The table lists the mean nearest-neighbour distance and lattice parameter c of 6 crystals of space group P4_2/m, calculated with r2SCAN in VASP.

```
crystal  mean nearest-neighbour distance (Å)   c (Å)
Cu4Pd                                 2.5329  7.1866
PdSe                                  2.4522  6.9602
PtSe                                  2.4422  6.9498
PdS                                   2.3350  6.6378
PtS                                   2.3256  6.6197
NiS                                   2.1852  6.2439
```

The largest mean nearest-neighbour distance belongs to Cu4Pd and the smallest mean nearest-neighbour distance to NiS. Mean nearest-neighbour distance and lattice parameter c put the crystals in the same order throughout. NiS 2.1852 Å, PdS 2.3350 Å, PtS 2.3256 Å: with one element moving down its group, the mean nearest-neighbour distance goes up at some steps and down at others.